Crystals that contain gallium compared by band gaps

Calculations with r2SCAN+D3(BJ) in GPAW 26.7.0 give the band gaps shown here. The set holds 10 crystals that contain gallium. Structure relaxation was done separately, with PBEsol. The mean atomic mass is not a calculated result. It follows from the formula.

```
crystal,structure,band gap (eV),mean atomic mass (u)
GaAl3N4,Pm,4.22,26
AlGa6InO12,P1,2.84,38
Ga3InN4,Cm,1.48,48
AlGa4InP6,P3m1,1.50,51
GaInP2,Pmn2_1,1.55,62
Ga3As2P,Pmn2_1,1.42,65
BaAl2Ga2,Imm2,0.00,66
Ga5Sb4P,I-4,0.83,87
GaTlAsP,I-4m2,0.00,95
GaCuTe2,I-42d,0.79,97
```

- Group the crystals by whether they contain aluminium. There are 4 that do, with a mean band gap of 2.14 eV. The others have a mean of 1.01 eV.
- Look at mean atomic mass and band gap side by side. A higher mean atomic mass usually comes with a smaller band gap.
- Not every crystal fits. GaInP2 has a higher mean atomic mass than Ga3InN4 (62 u against 48 u), but a larger band gap (1.55 eV against 1.48 eV).